**Calculated densities of states near the Fermi level for crystals with the cubic Laves structure**

For 9 crystals with the cubic Laves structure, the densities of states near the Fermi level were calculated with LDA in FLEUR and collected in the table below. Before these calculations, all structures had been relaxed using PBEsol. The mean atomic mass was not a calculated result. It followed directly from the chemical formula.

```
crystal  mean atomic mass (u)  DOS within 0.2 eV of the Fermi level (states/eV per atom)
BaAl2                   63.76                                                      0.561
ScAl2                   32.97                                                      0.613
HfZn2                  103.08                                                      1.150
TaBe2                   66.32                                                      0.672
HfHg2                  193.22                                                      1.114
SrZn2                   72.79                                                      0.712
HfCd2                  134.44                                                      1.260
TaV2                    94.28                                                      1.279
TaNb2                  122.25                                                      0.737
```

- The crystals with the higher mean atomic mass generally also had the higher density of states near the Fermi level.
- Not every crystal followed this tendency. HfHg2, with a mean atomic mass of 193.22 u, had a higher mean atomic mass than TaV2 (94.28 u), yet its density of states near the Fermi level of 1.114 states/eV per atom was lower than the 1.279 states/eV per atom of TaV2.
- The density of states near the Fermi level ranged from 0.561 states/eV per atom for BaAl2 to 1.279 states/eV per atom for TaV2.
- Taken separately, the 3 crystals that contain hafnium averaged 1.175 states/eV per atom in density of states near the Fermi level, while the others averaged 0.762 states/eV per atom.